Computed density of states near the Fermi level and substitution energy of selected point defects in crystals that contain germanium

This entry collects calculated values of the density of states near the Fermi level and substitution energy for 16 point defects in crystals that contain germanium. All calculations were carried out in VASP 6.6.1 at the PBE level.

```
crystal      crystal structure                      defect  DOS within 0.4 eV of the Fermi level (states/eV per atom)  substitution energy (eV)
V6OsGe                    Pm-3  As-doped, cell of 32 atoms                                                        0.9                      −0.2
VFeCoGe                  F-43m  Cr-doped, cell of 32 atoms                                                        0.7                       0.7
PdIrGe                   P-62m  Si-doped, cell of 27 atoms                                                        0.7                      −0.8
NiGe                      Pnma  As-doped, cell of 32 atoms                                                        0.4                       0.1
MoGe2                   I4/mmm  Ga-doped, cell of 27 atoms                                                        0.3                      −0.1
Ni3PtSi2Ge2               Amm2  Co-doped, cell of 32 atoms                                                        0.3                      −0.1
GeSn2C                    P3m1  Sb-doped, cell of 36 atoms                                                        0.3                       0.6
WSiGe                     I4mm  Hf-doped, cell of 27 atoms                                                        0.3                      −0.6
Pt4Si3Ge                    Pm  Cu-doped, cell of 32 atoms                                                        0.2                       0.3
Ge3C                      P3m1   N-doped, cell of 36 atoms                                                        0.2                      −0.3
GeSn                      R-3m  Ga-doped, cell of 28 atoms                                                        0.2                      −0.2
SiGe2C                    P3m1  Sb-doped, cell of 36 atoms                                                        0.2                       1.5
Si2GeC                    Pmm2  Ga-doped, cell of 32 atoms                                                        0.2                      −0.2
Si3GeC2                  I-4m2  Al-doped, cell of 30 atoms                                                        0.2                      −1.1
Si3Ge                      R-3  In-doped, cell of 32 atoms                                                        0.2                       0.5
SiGe2Sn3                  P3m1  Bi-doped, cell of 24 atoms                                                        0.1                       0.7
```

With 1.5 eV, Sb-doped SiGe2C shows the highest substitution energy of the set, while Al-doped Si3GeC2, with −1.1 eV, shows the lowest. The density of states near the Fermi level does not appear to follow the substitution energy in any systematic way for the crystals listed here.

These are neutral defects. Their energies are referenced to atoms exchanged with the pure elements.